The table below lists the transverse speed of sound and lattice parameter a of 11 crystals of the Cu3Au type, which I calculated with PW91 in SIESTA.

| crystal | transverse speed of sound (km/s) | a (Å) |
|---|---|---|
| Ni3Si | 3.81 | 3.51 |
| TaCo3 | 3.29 | 3.63 |
| TaIr3 | 3.10 | 3.92 |
| Zn3Au | 1.90 | 3.94 |
| LuIn3 | 1.58 | 4.61 |
| AgPt3 | 1.79 | 4.00 |
| TaRu3 | 3.11 | 3.91 |
| LiPt3 | 2.17 | 3.88 |
| YIn3 | 1.82 | 4.65 |
| Pt3Pb | 1.56 | 4.15 |
| ScIn3 | 1.74 | 4.54 |

The transverse speed of sound ranges from 1.56 km/s for Pt3Pb up to 3.81 km/s for Ni3Si. On the whole, crystals with a higher transverse speed of sound have a smaller lattice parameter a, though the rule is not strict. Not every pair fits. For YIn3 and Pt3Pb the transverse speed of sound is 1.82 km/s and 1.56 km/s, the lattice parameter a 4.65 Å and 4.15 Å, so YIn3 has the larger lattice parameter a in spite of its higher transverse speed of sound. If I average the transverse speed of sound over the 3 crystals that contain tantalum, I get 3.17 km/s. For the rest the mean is 2.05 km/s.